Point defects in crystals that contain arsenic, calculated defect formation energy and maximum shift of a host atom

Calculated defect formation energy and maximum shift of a host atom for 9 point defects in crystals that contain arsenic. Method PET-OMat-S, program UPET.

| crystal | crystal structure | defect | defect formation energy (eV) | max. shift of a host atom (Å) |
|---|---|---|---|---|
| TaNb3AsP3 | Pmm2 | Ta-on-Nb antisite (next to 2 As and 4 P), cell of 32 atoms | 0.201 | 0.01 |
| In4SbAsP2 | Pm | Sb-on-As antisite, cell of 32 atoms | 0.388 | 0.15 |
| In3SbAs2 | P3m1 | In-on-Sb antisite, cell of 24 atoms | 1.118 | 0.07 |
| Nb2AsP | Imm2 | Cu interstitial, cell of 37 atoms | 1.871 | 0.26 |
| AlGa2As3 | Imm2 | As-on-Ga antisite, −1% biaxial strain in the (001) plane, cell of 30 atoms | 1.953 | 0.15 |
| Ga2AsP | R3m | P vacancy, cell of 27 atoms | 2.016 | 0.51 |
| In2AsP | P-4m2 | In-on-As antisite, cell of 32 atoms | 2.099 | 0.18 |
| Al3In3As2P4 | Cm | P vacancy (site 3 of 4), cell of 35 atoms | 2.394 | 0.38 |
| AlIn4As2P3 | R3m | P vacancy (next to 1 Al and 3 In), cell of 29 atoms | 2.472 | 0.25 |

Crystals with a larger maximum shift of a host atom mostly have a higher defect formation energy as well. Counterexample: maximum shift of a host atom of the P vacancy in Ga2AsP is larger than that of the P vacancy in AlIn4As2P3 (0.51 Å, 0.25 Å), yet the defect formation energy of the P vacancy in Ga2AsP is lower (2.016 eV, 2.472 eV). One more deviation concerns the Cu interstitial in Nb2AsP and the In-on-As antisite in In2AsP. Of the two, the Cu interstitial in Nb2AsP has the larger maximum shift of a host atom, 0.26 Å to 0.18 Å. Its defect formation energy (1.871 eV) is nevertheless lower than that of the In-on-As antisite in In2AsP (2.099 eV).

The defects considered carry no charge, and their energies assume atoms exchanged with the pure elements.